The table below lists the maximum shift of a host atom, outward shift of the neighbours and defect formation energy of 8 point defects in crystals that contain indium, calculated with PET-OMAD-S in UPET 0.3.1.

| crystal | crystal structure | defect | max. shift of a host atom (Å) | mean outward shift of neighbours (Å) | defect formation energy (eV) |
|---|---|---|---|---|---|
| InBP2 | R3m | B-on-P antisite (3-fold site), cell of 28 atoms | 0.378 | -0.21 | 2.1 |
| In4P3N | P-43m | P-on-In antisite, cell of 32 atoms | 0.343 | -0.04 | 1.3 |
| Nb6AlIn | Pm-3 | Nb-on-In antisite, cell of 32 atoms | 0.043 | -0.04 | 0.0 |
| In2Ag9Sn | Cmmm | Ag vacancy (site 2 of 4), cell of 23 atoms | 0.109 | -0.03 | 0.6 |
| ScAl2InN4 | P2/m | Sc-on-Al antisite (site 1 of 2), cell of 32 atoms | 0.090 | 0.08 | -1.2 |
| AlInSbP | R3m | In-on-Al antisite, cell of 28 atoms | 0.163 | 0.15 | 0.2 |
| InN | rock salt | In vacancy, cell of 31 atoms | 0.164 | 0.16 | 4.1 |
| In4Sb3P | P-4m2 | Sb-on-P antisite, cell of 32 atoms | 0.194 | 0.19 | 0.1 |

When defect formation energy is compared with outward shift of the neighbours, no clear pattern is found for these crystals. In terms of outward shift of the neighbours, the Sb-on-P antisite in In4Sb3P comes out on top with 0.19 Å, and the B-on-P antisite in InBP2 at the bottom with -0.21 Å.

All defects are taken as neutral, with energies given relative to the pure elements as the source and sink of atoms.